The table below lists the mean nearest-neighbour distance and surface energy of 8 films that contain gallium, calculated with MACE-MPA-0+D3(BJ) in MACE 0.3.16.

\begin{tabular}{lrrrr}
\hline
crystal & crystal structure & film & mean nearest-neighbour distance (Å) & surface energy (J/m²) \\
\hline
Ga2InAs2P(100) & Imm2 & 8.1 Å & 2.44 & 0.768 \\
Al2GaIn2As5(010) & Cm & 6.2 Å & 2.47 & 0.757 \\
Al5GaAs4P2(010) & Cm & 18.0 Å & 2.38 & 0.997 \\
GaAs(110) & zinc blende & 14.2 Å & 2.45 & 0.828 \\
Sc2GaInO6(10-10) & P-3m1 & 8.7 Å & 2.04 & 1.145 \\
Al2Ga3Sb5(100) & I-4m2 & 8.8 Å & 2.64 & 0.673 \\
GaIn2AsP2(100) & Imm2 & 6.2 Å & 2.43 & 0.786 \\
Li3AlGa2O6(010) & C2/m & 4.3 Å & 1.90 & 2.068 \\
\hline
\end{tabular}

On the whole, the mean nearest-neighbour distance tends to fall as the surface energy rises. Compare GaAs(110) with Ga2InAs2P(100): the former has the higher surface energy, at 0.828 J/m² against 0.768 J/m², but its mean nearest-neighbour distance of 2.45 Å is larger than the 2.44 Å of Ga2InAs2P(100).